**Computed net spin moment per atom and density of states near the Fermi level for films that contain carbon**

I computed the net spin moment per atom and density of states near the Fermi level for 9 films that contain carbon with r2SCAN, using the unnamed plane-wave code, and collect the results in the following table.

```json
[
  {"crystal": "TiTa3NbC5(100)", "crystal structure": "–", "film": "9 Å, Ti at the surface", "net moment per atom (μB)": 0.064, "DOS within 0.2 eV of the Fermi level (states/eV per atom)": 0.277},
  {"crystal": "Zr3VW2C6(11-20)", "crystal structure": "–", "film": "9 Å, V at the surface", "net moment per atom (μB)": 0.087, "DOS within 0.2 eV of the Fermi level (states/eV per atom)": 0.261},
  {"crystal": "Zr3FeCo2B3C3(100)", "crystal structure": "–", "film": "10 Å, Fe at the surface", "net moment per atom (μB)": 0.141, "DOS within 0.2 eV of the Fermi level (states/eV per atom)": 0.401},
  {"crystal": "La3Ce2C10(110)", "crystal structure": "–", "film": "14 Å, Ce at the surface", "net moment per atom (μB)": 0.144, "DOS within 0.2 eV of the Fermi level (states/eV per atom)": 0.372},
  {"crystal": "NbVC2(11-20)", "crystal structure": "P-6m2", "film": "5.9 Å", "net moment per atom (μB)": 0.150, "DOS within 0.2 eV of the Fermi level (states/eV per atom)": 0.466},
  {"crystal": "Zr2Ti3V10C10(11-20)", "crystal structure": "–", "film": "7 Å, Zr at the surface", "net moment per atom (μB)": 0.182, "DOS within 0.2 eV of the Fermi level (states/eV per atom)": 0.425},
  {"crystal": "Ti3V10Mo2C10(11-20)", "crystal structure": "–", "film": "7 Å, Mo at the surface", "net moment per atom (μB)": 0.183, "DOS within 0.2 eV of the Fermi level (states/eV per atom)": 0.528},
  {"crystal": "Zr3MnCo2B3C3(100)", "crystal structure": "–", "film": "10 Å, Mn at the surface", "net moment per atom (μB)": 0.242, "DOS within 0.2 eV of the Fermi level (states/eV per atom)": 0.422},
  {"crystal": "Ti3V10Cr2C10(11-20)", "crystal structure": "–", "film": "7 Å, Cr at the surface", "net moment per atom (μB)": 0.412, "DOS within 0.2 eV of the Fermi level (states/eV per atom)": 0.525}
]
```

Crystals with a higher density of states near the Fermi level mostly have a larger net spin moment per atom as well. The tendency does not hold for NbVC2(11-20) and Zr3MnCo2B3C3(100): although the density of states near the Fermi level of NbVC2(11-20) (0.466 states/eV per atom) is higher than that of Zr3MnCo2B3C3(100) (0.422 states/eV per atom), the net spin moment per atom of NbVC2(11-20) (0.150 μB) is smaller than that of Zr3MnCo2B3C3(100) (0.242 μB).